## Point defects in crystals that contain cadmium: defect formation energy and maximum shift of a host atom

In the table, 9 point defects in crystals that contain cadmium are given with their defect formation energy and maximum shift of a host atom, which were obtained from PET-OMat-S+D3(BJ) calculations in UPET 0.3.1.

| crystal | crystal structure | defect | defect formation energy (eV) | max. shift of a host atom (Å) |
|---|---|---|---|---|
| ZnCd2Te2S | P3m1 | Cd-on-Zn antisite, cell of 24 atoms | 0.129 | 0.205 |
| CdHgTeS | P3m1 | Hg vacancy, cell of 35 atoms | 1.607 | 0.403 |
| CdHg3Te4 | P-43m | Cd vacancy, cell of 31 atoms | 1.638 | 0.403 |
| MgCd4Te4S | Cm | Cd vacancy (site 4 of 4), cell of 29 atoms | 2.362 | 0.440 |
| Cd3Te2Se | P3m1 | Cd vacancy (next to 3 Se and 1 Te), cell of 23 atoms | 2.755 | 0.405 |
| Cd6TeSe2S3 | Cm | S vacancy (site 1 of 3), cell of 35 atoms | 2.719 | 0.794 |
| Zn2In2CdO6 | R3m | In-on-Cd antisite, cell of 44 atoms | −0.901 | 0.253 |
| Zn2CdHg3Te6 | Cm | Hg interstitial, cell of 25 atoms | 0.941 | 0.359 |
| ZnCd4TeSe4 | R3m | Se vacancy (site 4 of 4), cell of 29 atoms | 2.796 | 0.762 |

Of all crystals in the table, the In-on-Cd antisite in Zn2In2CdO6 has the lowest defect formation energy (−0.901 eV) and the Se vacancy in ZnCd4TeSe4 the highest (2.796 eV). In general, the defect formation energy is higher where the maximum shift of a host atom is larger. An exception is found for the Cd vacancy in MgCd4Te4S and the Cd vacancy in Cd3Te2Se: the maximum shift of a host atom of the Cd vacancy in MgCd4Te4S is larger (0.440 Å against 0.405 Å), yet its defect formation energy is lower (2.362 eV against 2.755 eV). Among the listed crystals, 3 contain selenium. Their mean defect formation energy is 2.757 eV, against 0.963 eV for the others.

The defects are neutral, and their energies refer to atoms exchanged with the pure elements.